Each row is one of 15 crystals of four elements. The columns hold maximum zone-centre phonon frequency without LO shift, mean nearest-neighbour distance, minimum optical phonon frequency and density. The values come from PET-OMat-S calculations run in UPET.

```
crystal       structure  max. phonon at Γ, no LO shift (cm⁻¹)  mean nearest-neighbour distance (Å)  min. optical phonon at Γ (cm⁻¹)  density (g/cm³)
Y2TiAlO6          Fm-3m                                   819                                2.031                             -264              5.3
Hf3SiGe2N8           Pm                                   911                                1.884                             -159              6.8
SrFe2SnO6        P4/mmm                                   561                                2.102                             -137              5.8
ScInTeS2           Imm2                                   354                                2.542                               18              3.5
Y2Zn4CoPb4         Pmm2                                   187                                2.881                               31              9.0
In4SbP2N          P-4m2                                   364                                2.493                               38              5.3
Mg2Zn2Te3S         Pmm2                                   326                                2.572                               43              4.2
Li4Mn4As3P         P4mm                                   396                                2.473                               45              4.8
Fe3Ni4Pd2Pt3       Pmm2                                   253                                2.574                               73             12.6
AlGaW2S8             Cm                                   435                                2.336                               75              5.2
Hf2Ti2VN5          I4mm                                   618                                2.119                               81              9.1
CrAlInCu           P4mm                                   288                                2.658                              103              6.9
YSc6InN8           C2/m                                   616                                2.254                              124              5.0
ZrZnAl2N4            Pm                                   738                                1.937                              128              4.5
TiCo3Rh3Mo         P4mm                                   247                                2.567                              140             10.1
```

The minimum optical phonon frequency ranges from -264 cm⁻¹ for Y2TiAlO6 to 140 cm⁻¹ for TiCo3Rh3Mo. Sorting by minimum optical phonon frequency gives no clear order in maximum zone-centre phonon frequency without LO shift. Phonon frequencies below zero in this table are imaginary frequencies written as negative numbers. Such a frequency shows that the structure is not stable as given.